On the volume per atom and bulk modulus of crystals that contain magnesium

We consider here 16 crystals that contain magnesium, whose volume per atom and bulk modulus were computed with PBEsol in VASP and are listed in the table that follows.

```
crystal              volume per atom (Å³)  bulk modulus (GPa)
MgZnO2 (I4_1/amd)                    9.55               173.8
MgCdF4 (Cmmm)                       13.11                93.7
MgCdGe2P4 (I-4)                     22.02                71.2
MgAl4 (P-1)                         17.29                69.7
Mg2Sc6N (Fm-3m)                     20.60                65.6
MgWO4 (Cmcm)                        13.25                61.5
CaMgSe2 (P4/mmm)                    23.02                57.1
MgPbSe2 (P4/mmm)                    25.01                56.9
MgCd2SeS2 (P3m1)                    25.21                56.4
Mg6As3P (R-3m)                      22.88                54.0
MgAs2P2 (P2_1/c)                    21.25                53.4
Mg2Cd3Se5 (I-4m2)                   27.37                50.3
Mg6SiSn2 (Immm)                     23.98                47.5
Mg2ZnCd2Te5 (R3m)                   32.61                40.5
Mg3GaAs (Pm-3m)                     24.63                38.7
Na4Mg3ZnAs4 (I-42m)                 21.98                36.5
```

There is a general tendency for the volume per atom to be smaller in those crystals whose bulk modulus is higher. Compare MgCd2SeS2 with Na4Mg3ZnAs4. With 56.4 GPa against 36.5 GPa, MgCd2SeS2 has a higher bulk modulus, yet its volume per atom of 25.21 Å³ is larger than the 21.98 Å³ of Na4Mg3ZnAs4.